The table lists 9 point defects in crystals that contain titanium. For each one it gives the outward shift of the neighbours, maximum shift of a host atom, defect formation energy and gap between filled and empty levels. All values were calculated with PBEsol in VASP.

```
crystal     crystal structure                                                                        defect  mean outward shift of neighbours (Å)  max. shift of a host atom (Å)  defect formation energy (eV)  gap between filled and empty levels (eV)
TiP2S6                   Fdd2                                                  Ti vacancy, cell of 35 atoms                                 -0.09                          1.305                         6.420                                      0.93
TiSiC2                   P3m1                                     C vacancy (site 3 of 6), cell of 35 atoms                                  0.18                          0.487                         2.780                                      0.00
TiO2                 P6_3/mmc                                     O vacancy (site 1 of 2), cell of 35 atoms                                 -0.16                          0.223                         1.596                                      0.57
SrTiO3       cubic perovskite                                           Ti-on-Sr antisite, cell of 40 atoms                                 -0.06                          0.056                         4.986                                      0.00
HfTiO4                  I-4m2  Hf-on-Ti antisite, −1.6% biaxial strain in the (001) plane, cell of 30 atoms                                  0.08                          0.100                        -1.352                                      2.69
SrCaTi2O6               I-42m                                           Sr-on-Ca antisite, cell of 40 atoms                                  0.07                          0.105                        -0.068                                      2.19
HfTi3O8                    P2                                    Ti vacancy (site 1 of 3), cell of 23 atoms                                  0.19                          0.390                        15.937                                      0.00
Ti2AlNi2Sb                R3m                                                  Al vacancy, cell of 23 atoms                                  0.05                          0.057                         4.200                                      0.00
ZrHf2TiO8               P-42m                                           Zr-on-Hf antisite, cell of 24 atoms                                  0.01                          0.015                         0.294                                      3.40
```

- Of the crystals listed, 3 contain hafnium. Their gap between filled and empty levels averages 2.03 eV, against 0.61 eV for the others.
- Crystals with a higher defect formation energy tend to have a smaller gap between filled and empty levels.
- Not all crystals follow it. The Ti vacancy in TiP2S6 has a higher defect formation energy than the C vacancy in TiSiC2, 6.420 eV versus 2.780 eV. Its gap between filled and empty levels, however, is larger: 0.93 eV versus 0.00 eV.